Films with (100) faces that contain arsenic, calculated net spin moment per atom, density of states near the Fermi level and surface energy

Values of net spin moment per atom, density of states near the Fermi level and surface energy for 9 films with (100) faces that contain arsenic follow. They were calculated with PBEsol in GPAW.

```
crystal,crystal structure,film,net moment per atom (μB),DOS within 0.2 eV of the Fermi level (states/eV per atom),surface energy (J/m²)
Cr2SbAs(100),Pmn2_1,5.5 Å,1.5,0.60,1.423
Fe2As(100),P4/nmm,7.1 Å,1.5,1.06,1.718
MnCoAs(100),P4/nmm,3.6 Å,1.4,1.15,1.784
LiMnAs(100),P4/nmm,5.7 Å,0.9,0.54,0.835
VMnAs(100),P4/nmm,3.6 Å,0.8,1.01,1.648
CsFe2SiAs(100),I4mm,5.5 Å,0.8,0.47,0.879
LiFeAs(100),P4/nmm,3.7 Å,0.7,0.55,1.278
LaMnAs(100),P4/nmm,10.0 Å,0.6,0.88,1.101
CaFe2AsP(100),I4mm,7.7 Å,0.2,0.83,1.838
```

The highest density of states near the Fermi level belongs to MnCoAs(100), at 1.15 states/eV per atom. The lowest density of states near the Fermi level belongs to CsFe2SiAs(100), at 0.47 states/eV per atom. A higher density of states near the Fermi level tends to go with a higher surface energy, with some exceptions. Compared with CaFe2AsP(100), Fe2As(100) has the higher density of states near the Fermi level (1.06 states/eV per atom against 0.83 states/eV per atom), yet its surface energy of 1.718 J/m² is lower than the 1.838 J/m² of CaFe2AsP(100).